Calculated lattice parameter c, density and minimum direct gap of crystals of space group R3 that contain oxygen

The lattice parameter c, density and minimum direct gap given here for 8 crystals of space group R3 that contain oxygen were obtained by calculation, with vdW-DF-cx as the method and SIESTA 5.4.2 as the code.

| crystal | c (Å) | density (g/cm³) | minimum direct gap (eV) |
|---|---|---|---|
| Li2TiWO6 | 13.519 | 5.595 | 2.9 |
| Li2WSnO6 | 13.730 | 6.401 | 2.7 |
| Li2TaSbO6 | 13.744 | 6.397 | 3.0 |
| NaLiTaNbO6 | 13.770 | 5.798 | 3.1 |
| Li2HfWO6 | 13.809 | 7.277 | 3.1 |
| Li2ZrWO6 | 13.879 | 5.877 | 3.1 |
| Sc2GaInO6 | 14.177 | 5.290 | 3.0 |
| GaIn3O6 | 14.253 | 6.948 | 1.3 |

The highest density in this set belongs to Li2HfWO6 (7.277 g/cm³), and the lowest density belongs to Sc2GaInO6 (5.290 g/cm³). No clear connection between the density and the lattice parameter c can be seen in these results. The density grows steadily through the series Li2TiWO6 5.595 g/cm³, Li2ZrWO6 5.877 g/cm³, Li2HfWO6 7.277 g/cm³, where one element is replaced by the next one down its group. Whether every crystal listed here can actually be made is not something these calculations reveal, and some are known only as hypothetical structures.